The table gives work function and mean nearest-neighbour distance of 9 films that contain nickel. These are calculated values, obtained with PBEsol in VASP.

\begin{tabular}{lrrrr}
\hline
crystal & crystal structure & film & work function (eV) & mean nearest-neighbour distance (Å) \\
\hline
ZrHfNi2(010) & – & 10 Å, Hf at the surface & 3.911 & 2.5979 \\
InNi2Sb(010) & Pmn2\_1 & 18.3 Å & 4.145 & 2.5375 \\
Ni3Sb(100) & Pmmn & 6.3 Å & 4.730 & 2.5358 \\
Ni2BiAs(11-20) & P-6m2 & 7.6 Å & 4.576 & 2.4132 \\
GdNiSi(100) & P4/nmm & 4.0 Å & 3.273 & 2.3874 \\
Ni3Pd2Si5(010) & – & 8 Å, Pd at the surface & 4.875 & 2.3229 \\
NiSi2(111) & – & 9 Å, Si at the surface & 4.549 & 2.3065 \\
AlNi3Si2(100) & – & 8 Å, Al at the surface & 4.196 & 2.2796 \\
CoNiSiGe(010) & Pmc2\_1 & 5.8 Å & 4.368 & 2.2442 \\
\hline
\end{tabular}

ZrHfNi2(010) has the largest mean nearest-neighbour distance in the table, at 2.5979 Å. CoNiSiGe(010) has the smallest, at 2.2442 Å. Knowing the work function of a crystal in this table does not help predict its mean nearest-neighbour distance.